This table holds 7 crystals of space group P-3m1. Its columns give the maximum zone-centre phonon frequency without LO shift, bulk modulus and minimum optical phonon frequency. All values came from WC calculations in SIESTA.

```
crystal    max. phonon at Γ, no LO shift (cm⁻¹)  bulk modulus (GPa)  min. optical phonon at Γ (cm⁻¹)
Mg3SO2                                   538.42              115.66                            177.6
Cd2PbSe2S                                218.78               70.40                             62.5
KTiS2                                    396.91               66.64                            116.6
Sn3Te2S                                  181.73               52.56                             34.2
HgPb2Te3                                 117.56               50.50                             44.9
CdPb2Te3                                 120.16               48.01                             51.0
CsLi3S2                                  680.85                8.60                            −89.5
```

A higher bulk modulus generally went with a higher minimum optical phonon frequency. This was a tendency, not a strict rule. The tendency failed for Sn3Te2S and CdPb2Te3. Sn3Te2S had a higher bulk modulus (52.56 GPa against 48.01 GPa). But its minimum optical phonon frequency of 34.2 cm⁻¹ was lower than the 51.0 cm⁻¹ of CdPb2Te3. We read the negative entries in the table as imaginary frequencies. Where they appeared, the structure was not stable in this form.